# Table of electron affinity and minimum direct gap: films that contain zinc

For 15 films that contain zinc, the following table gives the electron affinity and minimum direct gap. All values were calculated with PBE, using CP2K. The geometries were not relaxed with the method used here but beforehand with PBEsol.

```
crystal	crystal structure	film	electron affinity (eV)	minimum direct gap (eV)
ZnCdO2(11-20)	R3m	10.1 Å	5.0	0.7
ZnGeN2(11-20)	R3m	6.4 Å	4.9	0.8
MgZnO2(010)	C2/m	6.0 Å	4.0	1.0
SrZnCdAs2(11-20)	P3m1	4.3 Å	3.2	1.1
ZnGeAs2(11-20)	R3m	4.0 Å	4.3	1.1
MgZn2Te2Se(010)	Imm2	6.4 Å	3.7	1.5
Zn2CdTe3(100)	I-4m2	6.6 Å	3.6	1.7
ZnP2(001)	P4_32_12	18.4 Å	3.5	1.7
ZnHgSeS(11-20)	R3m	4.1 Å	3.9	1.8
Zn5Te3Se2(11-20)	R3m	6.3 Å	3.6	1.9
Zn2TeS(11-20)	P3m1	8.1 Å	3.4	2.0
Zn2TeSe(100)	Pmn2_1	8.3 Å	3.3	2.2
ZnS(10-10)	wurtzite	16.4 Å	3.7	2.3
Zn4CdSe5(11-20)	R3m	4.0 Å	3.3	2.4
Zn5Se2S3(11-20)	R3m	3.9 Å	2.9	3.0
```

On the whole, the electron affinity is smaller where the minimum direct gap is larger, though the tendency is not without exceptions. The tendency has exceptions. One is ZnS(10-10), which has a larger minimum direct gap than SrZnCdAs2(11-20) (2.3 eV against 1.1 eV) but an electron affinity of 3.7 eV, larger than the 3.2 eV of SrZnCdAs2(11-20). No crystal in the table exceeds ZnCdO2(11-20) in electron affinity, which reaches 5.0 eV there, and none falls below Zn5Se2S3(11-20), at 2.9 eV.